For 19 crystals of the CsCl type, we calculate the density and volume per atom with LDA, running the calculations in VASP, and collect the results in the table below. Unlike the other columns, the mean atomic mass needs no calculation beyond the formula itself.

| crystal | mean atomic mass (u) | density (g/cm³) | volume per atom (Å³) |
|---|---|---|---|
| BaHg | 169.0 | 8.4 | 33.38 |
| BiTe | 168.3 | 9.9 | 28.18 |
| IrTc | 144.6 | 16.9 | 14.23 |
| HfGe | 125.6 | 11.9 | 17.57 |
| CaHg | 120.3 | 8.2 | 24.47 |
| AlOs | 108.6 | 13.7 | 13.18 |
| LaZn | 102.1 | 7.0 | 24.26 |
| BaZn | 101.4 | 5.5 | 30.75 |
| AsTe | 101.3 | 7.6 | 22.06 |
| SnSe | 98.8 | 7.2 | 22.91 |
| YRh | 95.9 | 8.4 | 18.87 |
| GaCo | 64.3 | 9.6 | 11.13 |
| ZnNi | 62.0 | 9.3 | 11.12 |
| CaSe | 59.5 | 4.4 | 22.43 |
| ScCo | 51.9 | 6.2 | 13.98 |
| KF | 29.0 | 3.3 | 14.70 |
| CaO | 28.0 | 4.0 | 11.62 |
| NaF | 21.0 | 3.4 | 10.22 |
| LiF | 13.0 | 2.9 | 7.42 |

No crystal here has a volume per atom above that of BaHg, 33.38 Å³, and none falls below that of LiF, 7.42 Å³. Where the mean atomic mass is higher, the volume per atom tends to be larger too.

With a mean atomic mass of 108.6 u, AlOs outranks CaSe at 59.5 u. Its volume per atom, however, comes out smaller: 13.18 Å³ for AlOs against 22.43 Å³ for CaSe. The volume per atom climbs steadily down the group, as the series LiF 7.42 Å³, NaF 10.22 Å³, KF 14.70 Å³ shows. Split the table in two: 3 crystals contain fluorine and average a volume per atom of 10.78 Å³, and the remaining ones average 20.01 Å³.